Computed density, band gap, mean nearest-neighbour distance and formation energy of crystals of space group P4/mmm that contain oxygen

The following table presents the density, band gap, mean nearest-neighbour distance and formation energy of 12 crystals of space group P4/mmm that contain oxygen, as calculated with LAK using VASP 6.6.1.

```
crystal    density (g/cm³)  band gap (eV)  mean nearest-neighbour distance (Å)  formation energy (eV/atom)
Ba2ZrSnO6              6.5            4.0                                2.263                      −3.131
SrCaZr2O6              4.7            4.0                                2.245                      −3.532
TiPbSO2                6.7            0.7                                2.259                      −2.005
BaCaZr2O6              5.1            3.9                                2.252                      −3.559
K2TaNbO6               5.7            2.1                                2.174                      −2.958
BaSrHf2O6              7.8            4.4                                2.251                      −3.752
La2YAlO6               5.9            2.4                                2.126                      −3.442
La2ScAlO6              6.0            3.5                                2.092                      −3.674
NaLaZr2O6              5.1            3.8                                2.231                      −3.513
Sr2ZrHfO6              6.3            4.1                                2.241                      −3.675
HfWO4                 11.3            0.0                                2.154                      −2.696
Mg3ZnO4                4.4            3.5                                2.101                      −2.675
```

A higher formation energy is, for the most part, accompanied by a smaller band gap. Ba2ZrSnO6 and La2ScAlO6 do not follow the tendency. The formation energy is −3.131 eV/atom for Ba2ZrSnO6 and −3.674 eV/atom for La2ScAlO6, so higher for Ba2ZrSnO6, while the band gap of Ba2ZrSnO6 (4.0 eV) is larger than that of La2ScAlO6 (3.5 eV). The crystals HfWO4 and Mg3ZnO4 are almost equal in formation energy (−2.696 eV/atom and −2.675 eV/atom) but distinctly different in band gap (0.0 eV and 3.5 eV).